Here are 13 point defects in crystals that contain silicon with their maximum gap near the Fermi level and distance to the site's neighbours. Every value comes from a PBEsol calculation in GPAW 26.7.0.

| crystal | crystal structure | defect | max. gap near the Fermi level (eV) | mean distance to neighbours (Å) |
|---|---|---|---|---|
| Si5Ge2 | Cm | 12.5% As | 0.3 | 2.44 |
| CdCu2SiSe4 | I-4 | In-doped, cell of 32 atoms | 0.2 | 2.65 |
| SiGeO4 | Cmmm | 6.25% N, +1% biaxial strain in the (001) plane | 1.8 | 1.87 |
| Si5SnC6 | Cm | 16.7% B | 0.7 | 2.05 |
| SiGe3C4 | Cm | 25% Sb | 2.0 | 2.10 |
| SiGe | P3m1 | 4.17% Sb | 0.3 | 2.62 |
| SiC | wurtzite | 5.56% Sb, −0.75% biaxial strain in the (0001) plane | 1.8 | 2.06 |
| Si | diamond | 6.25% Al | 0.2 | 2.41 |
| Si11Ge3 | R3m | As-doped, cell of 42 atoms | 0.3 | 2.44 |
| Si5Ge | Pmma | As-doped, cell of 48 atoms | 0.3 | 2.46 |
| SnSiO4 | Cmmm | 25% F, +1% biaxial strain in the (001) plane | 0.8 | 1.97 |
| Si2GeSnO8 | Immm | 16.7% Al | 2.5 | 1.91 |
| Si3N4 | P6_3/m | 6.25% O | 3.9 | 1.81 |

As the maximum gap near the Fermi level goes up, the distance to the site's neighbours mostly goes down. The trend fails for SiGe3C4 with 25% Sb and SnSiO4 with 25% F. SiGe3C4 with 25% Sb leads in maximum gap near the Fermi level, 2.0 eV to 0.8 eV, and yet its distance to the site's neighbours of 2.10 Å is larger than the 1.97 Å of SnSiO4 with 25% F.